The table lists the density, bulk modulus and shear modulus of 11 crystals of three elements, as calculated with MACE-MPA-0 in MACE.

| crystal | structure | density (g/cm³) | bulk modulus (GPa) | shear modulus (GPa) |
|---|---|---|---|---|
| TiNb3O8 | C2/m | 5.3 | 212.6 | 72 |
| YNbO4 | P2_1/c | 5.0 | 168.9 | 77 |
| In2AsP | Ima2 | 5.0 | 60.7 | 24 |
| CoAgRu2 | Pmmm | 10.8 | 177.2 | 68 |
| TaW2N3 | Cm | 16.0 | 404.7 | 158 |
| SrGeS3 | cubic perovskite | 3.8 | 56.0 | 23 |
| Ir4SiGe | R-3m | 15.4 | 234.5 | 79 |
| CoNiF4 | Cmmm | 4.5 | 95.2 | 40 |
| Ru2SiGe | P2_1/m | 8.7 | 194.3 | 106 |
| Fe2CoRu | P4/mmm | 9.1 | 193.9 | 86 |
| ScHO | Fddd | 3.1 | 120.2 | 64 |

- As a general tendency, the shear modulus is higher where the bulk modulus is higher.
- The tendency does not hold for every pair. For TiNb3O8, the bulk modulus is higher than for Fe2CoRu (212.6 GPa and 193.9 GPa), but the shear modulus is lower (72 GPa and 86 GPa).
- Among these crystals, the bulk modulus of TaW2N3 is the highest, at 404.7 GPa. That of SrGeS3 is the lowest, at 56.0 GPa.